## Crystals of space group P4/mmm: volume per atom, density and formation energy

For 14 crystals of space group P4/mmm, the volume per atom, density and formation energy were calculated with PBEsol, using ABINIT 10.8.3. The values are given in the table below. The mean atomic mass is included for reference. It is obtained from the formula, not from the calculations.

<table>
<tr><th>crystal</th><th>volume per atom (Å³)</th><th>density (g/cm³)</th><th>formation energy (eV/atom)</th><th>mean atomic mass (u)</th></tr>
<tr><td>Ba2ZrHfO6</td><td>14.460</td><td>7.354</td><td>-3.41</td><td>64.0</td></tr>
<tr><td>Ba3HfTi2O9</td><td>13.155</td><td>6.986</td><td>-3.28</td><td>55.3</td></tr>
<tr><td>Ba2ScNbO6</td><td>13.801</td><td>6.118</td><td>-3.16</td><td>50.9</td></tr>
<tr><td>BaTi2SnO6</td><td>12.196</td><td>6.097</td><td>-2.75</td><td>44.8</td></tr>
<tr><td>SrZrSO2</td><td>17.464</td><td>4.619</td><td>-2.74</td><td>48.6</td></tr>
<tr><td>SrZrSeO2</td><td>18.578</td><td>5.181</td><td>-2.58</td><td>58.0</td></tr>
<tr><td>ZrHfPb2O6</td><td>14.025</td><td>9.237</td><td>-2.53</td><td>78.0</td></tr>
<tr><td>YScN2</td><td>12.835</td><td>5.236</td><td>-1.91</td><td>40.5</td></tr>
<tr><td>Ti3NbN4</td><td>9.641</td><td>6.298</td><td>-1.78</td><td>36.6</td></tr>
<tr><td>Tl2BrF</td><td>30.050</td><td>7.013</td><td>-1.11</td><td>126.9</td></tr>
<tr><td>CsWN2F</td><td>14.278</td><td>8.461</td><td>-0.71</td><td>72.8</td></tr>
<tr><td>Ta5Mo3</td><td>16.629</td><td>14.886</td><td>-0.16</td><td>149.1</td></tr>
<tr><td>In2TeSe</td><td>25.075</td><td>7.222</td><td>-0.15</td><td>109.1</td></tr>
<tr><td>Al2SbP</td><td>19.700</td><td>4.356</td><td>-0.02</td><td>51.7</td></tr>
</table>

The volume per atom ranges from 9.641 Å³ for Ti3NbN4 to 30.050 Å³ for Tl2BrF. As a rule, the crystals with the larger volume per atom are also those with the higher mean atomic mass. This does not hold for Al2SbP and ZrHfPb2O6. The volume per atom of Al2SbP is larger (19.700 Å³ against 14.025 Å³), but its mean atomic mass is lower (51.7 u against 78.0 u). Similarly, the tendency is not reproduced in the comparison of SrZrSO2 with Ba3HfTi2O9. Of the two, SrZrSO2 has the larger volume per atom (17.464 Å³, compared with 13.155 Å³ for Ba3HfTi2O9), while its mean atomic mass (48.6 u) is lower than that of Ba3HfTi2O9 (55.3 u).